Here we look at 14 crystals of space group P-6m2. Their volume per atom and density were calculated with PBE in VASP and are given in the table. We list the mean atomic mass for reference. It is worked out from the formula, not from the calculations.

```
crystal    volume per atom (Å³)  mean atomic mass (u)  density (g/cm³)
AgRhF4                    13.41                    48              5.9
Al2H                      13.38                    18              2.3
Te                        31.97                   128              6.6
ScGaTeSe2                 25.61                    80              5.2
HfC5                       8.80                    40              7.5
PdPtSe2                   21.65                   115              8.8
Al3Rh2                    15.64                    57              6.1
Ca3Si2N                   21.35                    32              2.5
Al4Ni                     14.97                    33              3.7
NbMo3Te8                  27.44                   117              7.1
Al2BC3                    10.56                    17              2.6
GaBiSe3                   30.73                   103              5.6
Al3BP2                    24.94                    26              1.7
TiGaSb                    20.80                    80              6.4
```

The volume per atom spans from 8.80 Å³ for HfC5 to 31.97 Å³ for Te. On the whole, the volume per atom goes up with the mean atomic mass: where the mean atomic mass is higher, the volume per atom tends to be larger too. Not every pair fits. AgRhF4 has a mean atomic mass of 48 u and Al3BP2 one of 26 u, so the mean atomic mass of AgRhF4 is higher, but the volume per atom of AgRhF4 is smaller: 13.41 Å³, compared with 24.94 Å³ for Al3BP2.